We begin with a table of 12 crystals that contain silicon and their density and volume per atom. The values come from calculations with MS2, carried out in GPAW. The mean atomic mass in the table is not a result of the calculations. It follows directly from the formula.

```json
[
  {"crystal": "SiSn", "structure": "P-6m2", "mean atomic mass (u)": 73.4, "density (g/cm³)": 4.52, "volume per atom (Å³)": 26.9},
  {"crystal": "Si6GeSn5", "structure": "P3m1", "mean atomic mass (u)": 69.6, "density (g/cm³)": 4.45, "volume per atom (Å³)": 26.0},
  {"crystal": "HfSiO4", "structure": "F-43m", "mean atomic mass (u)": 45.1, "density (g/cm³)": 3.22, "volume per atom (Å³)": 23.3},
  {"crystal": "SiGe7", "structure": "P-43m", "mean atomic mass (u)": 67.1, "density (g/cm³)": 4.96, "volume per atom (Å³)": 22.4},
  {"crystal": "SiGe", "structure": "Pmna", "mean atomic mass (u)": 50.4, "density (g/cm³)": 3.91, "volume per atom (Å³)": 21.4},
  {"crystal": "Si3Ge", "structure": "P-4m2", "mean atomic mass (u)": 39.2, "density (g/cm³)": 3.14, "volume per atom (Å³)": 20.7},
  {"crystal": "Si7Ge8C", "structure": "Cm", "mean atomic mass (u)": 49.4, "density (g/cm³)": 4.12, "volume per atom (Å³)": 19.9},
  {"crystal": "Si7C", "structure": "P-43m", "mean atomic mass (u)": 26.1, "density (g/cm³)": 2.51, "volume per atom (Å³)": 17.3},
  {"crystal": "NiRuSi4", "structure": "C2/m", "mean atomic mass (u)": 45.4, "density (g/cm³)": 5.47, "volume per atom (Å³)": 13.8},
  {"crystal": "TiVSi2", "structure": "Cmmm", "mean atomic mass (u)": 38.7, "density (g/cm³)": 4.69, "volume per atom (Å³)": 13.7},
  {"crystal": "CoSi2", "structure": "fluorite", "mean atomic mass (u)": 38.4, "density (g/cm³)": 5.03, "volume per atom (Å³)": 12.7},
  {"crystal": "SrSiO3", "structure": "cubic perovskite", "mean atomic mass (u)": 32.7, "density (g/cm³)": 5.50, "volume per atom (Å³)": 9.9}
]
```

There is a tendency in the table for the mean atomic mass to be higher where the volume per atom is larger. An exception is HfSiO4. Its volume per atom (23.3 Å³) is larger than that of SiGe (21.4 Å³), while its mean atomic mass (45.1 u) is lower than that of SiGe (50.4 u). The 5 crystals that contain germanium have a mean volume per atom of 22.1 Å³, while the others average 16.8 Å³.